**Crystals of space group P-4m2, with calculated minimum direct gaps**

The table listed the minimum direct gaps of 14 crystals of space group P-4m2, calculated with HSEsol in VASP. The geometries used here came from an earlier relaxation with r2SCAN. Unlike the other columns, the mean atomic mass was derived from the formula rather than calculated.

\begin{tabular}{lrr}
\hline
crystal & mean atomic mass (u) & minimum direct gap (eV) \\
\hline
SiGe2Sn & 73.01 & 0.631 \\
YTaO4 & 55.64 & 4.194 \\
InBP2 & 46.89 & 0.464 \\
Y2AlInN4 & 46.96 & 1.826 \\
HfSnC2 & 80.31 & 1.914 \\
GaInP2 & 61.62 & 1.767 \\
AgInTe2 & 119.47 & 0.497 \\
ScTaO4 & 48.32 & 4.294 \\
Sc2AlInN4 & 35.97 & 2.819 \\
SiGe3 & 61.49 & 1.161 \\
AlInP2 & 50.94 & 2.054 \\
LuTaO4 & 69.99 & 4.168 \\
LaTaO4 & 63.98 & 4.065 \\
AlInB2N4 & 27.43 & 3.116 \\
\hline
\end{tabular}

No crystal in the table exceeded ScTaO4 in minimum direct gap, which came to 4.294 eV, and none fell below InBP2, at 0.464 eV. No clear relation between the minimum direct gap and the mean atomic mass appeared in this table.

Averaged over the 4 crystals that contain tantalum, the minimum direct gap was 4.180 eV, and over the rest 1.625 eV. The series ScTaO4 4.294 eV, YTaO4 4.194 eV, LaTaO4 4.065 eV showed the minimum direct gap decreasing steadily as one element moved down its group.